We calculated the volume per atom and density of 8 crystals of four elements with PET-OMat-S, using UPET 0.3.1, and the results are given below. The mean atomic mass came from the formula, not from the calculations.

| crystal | volume per atom (Å³) | mean atomic mass (u) | density (g/cm³) |
|---|---|---|---|
| Cu3PSe2S2 (C2) | 19.2 | 55.46 | 4.8 |
| Ti2NbMoO8 (Pm) | 11.7 | 34.38 | 4.9 |
| ZnCd3Se2S2 (Cmm2) | 26.3 | 78.08 | 4.9 |
| Cu3AgP4Se4 (Pm) | 20.7 | 61.52 | 4.9 |
| LaScAl2O6 (Imm2) | 10.5 | 33.38 | 5.3 |
| VSnN2F2 (Pm) | 12.3 | 39.28 | 5.3 |
| CuAg4AuSn4 (Pm) | 22.0 | 116.68 | 8.8 |
| Zr3Hf3C2N2 (Pm) | 14.8 | 86.12 | 9.7 |

Where the mean atomic mass was higher, the volume per atom was usually larger too. A counterexample was Zr3Hf3C2N2 compared with Cu3AgP4Se4. Its mean atomic mass of 86.12 u exceeded the 61.52 u of Cu3AgP4Se4, but its volume per atom of 14.8 Å³ was smaller than the 20.7 Å³ of Cu3AgP4Se4. For the crystals that contain selenium, 3 in all, the mean volume per atom came to 22.1 Å³. The others averaged 14.3 Å³.